The table below holds calculated values of formation energy, density and mean nearest-neighbour distance for 9 crystals of space group P3m1. All of them come from PBEsol+D3(BJ) runs in GPAW 26.7.0.

<table>
<tr><th>crystal</th><th>formation energy (eV/atom)</th><th>density (g/cm³)</th><th>mean nearest-neighbour distance (Å)</th></tr>
<tr><td>Zn3BeS4</td><td>−0.917</td><td>3.95</td><td>2.218</td></tr>
<tr><td>ZnSiAsP</td><td>−0.110</td><td>4.20</td><td>2.268</td></tr>
<tr><td>Zn3SeS2</td><td>−0.773</td><td>4.77</td><td>2.317</td></tr>
<tr><td>Zn3BeSe4</td><td>−0.612</td><td>5.31</td><td>2.336</td></tr>
<tr><td>GaInAs2</td><td>−0.165</td><td>5.60</td><td>2.486</td></tr>
<tr><td>Al3Bi2As</td><td>0.058</td><td>5.71</td><td>2.576</td></tr>
<tr><td>Ga3InSb4</td><td>−0.033</td><td>5.82</td><td>2.640</td></tr>
<tr><td>Zn3BeTe4</td><td>−0.292</td><td>5.85</td><td>2.521</td></tr>
<tr><td>ZnCdHgTe3</td><td>−0.206</td><td>6.83</td><td>2.683</td></tr>
</table>

The density ranges from 3.95 g/cm³ for Zn3BeS4 to 6.83 g/cm³ for ZnCdHgTe3. Crystals with a higher density mostly have a larger mean nearest-neighbour distance as well. Compare Zn3BeTe4 with Al3Bi2As: Zn3BeTe4 has the higher density (5.85 g/cm³ versus 5.71 g/cm³) but the smaller mean nearest-neighbour distance (2.521 Å versus 2.576 Å). Along Zn3BeS4 3.95 g/cm³, Zn3BeSe4 5.31 g/cm³, Zn3BeTe4 5.85 g/cm³, one element descends its group and the density rises step by step.